# Crystals of space group P1 that contain antimony: lattice parameter c, Debye temperature, longitudinal speed of sound and lattice parameter b

The lattice parameter c, Debye temperature, longitudinal speed of sound and lattice parameter b in this table were calculated for 9 crystals of space group P1 that contain antimony with PET-OMat-S+D3(BJ). The calculations were run in UPET.

| crystal | c (Å) | elastic Debye temperature (K) | longitudinal speed of sound (km/s) | b (Å) |
|---|---|---|---|---|
| In7Sb3As3P | 7.68 | 216.33 | 3.80 | 7.674 |
| Al5Ga3Sb7As | 8.61 | 274.16 | 4.48 | 8.613 |
| Ga5Sb3AsP | 7.23 | 286.75 | 4.44 | 7.206 |
| TaNbSb2 | 7.39 | 304.13 | 4.71 | 7.385 |
| Ga12BiSb2As3P6 | 9.01 | 311.71 | 4.73 | 9.007 |
| Ga5Sb2AsP2 | 7.07 | 316.93 | 4.76 | 7.025 |
| Al7Sb3As3P | 7.15 | 344.89 | 5.42 | 7.150 |
| Ga5SbAsP3 | 6.89 | 353.94 | 5.17 | 6.873 |
| Al12BiSb2As3P6 | 9.00 | 368.65 | 5.77 | 8.993 |

Sorting the crystals by lattice parameter b gives exactly the same order as sorting them by lattice parameter c, with no exception. The lattice parameter b is largest for Ga12BiSb2As3P6 and smallest for Ga5SbAsP3, with values of 9.007 Å and 6.873 Å.